Computed density of states near the Fermi level and surface energy for films with (110) faces

Calculated density of states near the Fermi level and surface energy for 12 films with (110) faces follow. Method: r2SCAN, program: unnamed code.

| crystal | crystal structure | film | DOS within 0.2 eV of the Fermi level (states/eV per atom) | surface energy (J/m²) |
|---|---|---|---|---|
| Ti(110) | fcc | 5.7 Å | 1.4 | 2.0 |
| Al2CuIr(110) | Cmme | 4.3 Å | 0.5 | 1.8 |
| TiVC2(110) | P4/mmm | 10.5 Å | 0.4 | 1.5 |
| MoAs2(110) | C2/m | 6.1 Å | 0.7 | 1.1 |
| YCu(110) | CsCl type | 14.5 Å | 0.7 | 1.2 |
| Mo(110) | bcc | 11.2 Å | 0.7 | 3.1 |
| TiTaC2(110) | P4/mmm | 13.3 Å | 0.3 | 1.7 |
| CoNiSi4(110) | C2/m | 10.8 Å | 0.4 | 2.0 |
| TiAlCu2(110) | Heusler | 6.3 Å | 0.8 | 2.0 |
| MgNi2Sn(110) | Heusler | 6.5 Å | 0.6 | 1.2 |
| Ti2TaBi(110) | P4/mmm | 7.4 Å | 1.1 | 1.3 |
| Th(110) | fcc | 8.8 Å | 1.4 | 1.3 |

Of all entries, Mo(110) shows the highest surface energy (3.1 J/m²) and MoAs2(110) the lowest (1.1 J/m²). In this set, density of states near the Fermi level does not follow surface energy in any clear way.